# Band gap, mean nearest-neighbour distance and surface energy for a set of films with (11-20) faces

The table lists 6 films with (11-20) faces with their band gap, mean nearest-neighbour distance and surface energy. We calculate all values with optB88-vdW in SIESTA 5.4.2.

<table>
<tr><th>crystal</th><th>crystal structure</th><th>film</th><th>band gap (eV)</th><th>mean nearest-neighbour distance (Å)</th><th>surface energy (J/m²)</th></tr>
<tr><td>CsSbF6(11-20)</td><td>R-3</td><td>11.3 Å</td><td>4.26</td><td>2.09</td><td>0.24</td></tr>
<tr><td>Si3C(11-20)</td><td>P3m1</td><td>10.1 Å</td><td>0.00</td><td>2.02</td><td>0.74</td></tr>
<tr><td>NaBiS2(11-20)</td><td>R-3m</td><td>4.1 Å</td><td>2.19</td><td>2.63</td><td>0.49</td></tr>
<tr><td>NiCu(11-20)</td><td>R-3m</td><td>6.2 Å</td><td>0.00</td><td>2.42</td><td>2.52</td></tr>
<tr><td>MgPb3(11-20)</td><td>P-6m2</td><td>7.0 Å</td><td>0.00</td><td>3.17</td><td>0.48</td></tr>
<tr><td>BaHfN2(11-20)</td><td>R3m</td><td>7.3 Å</td><td>0.52</td><td>2.14</td><td>1.01</td></tr>
</table>

MgPb3(11-20) has the largest mean nearest-neighbour distance in the table, at 3.17 Å. Si3C(11-20) has the smallest, at 2.02 Å. We find no clear link between the mean nearest-neighbour distance and the band gap in these crystals.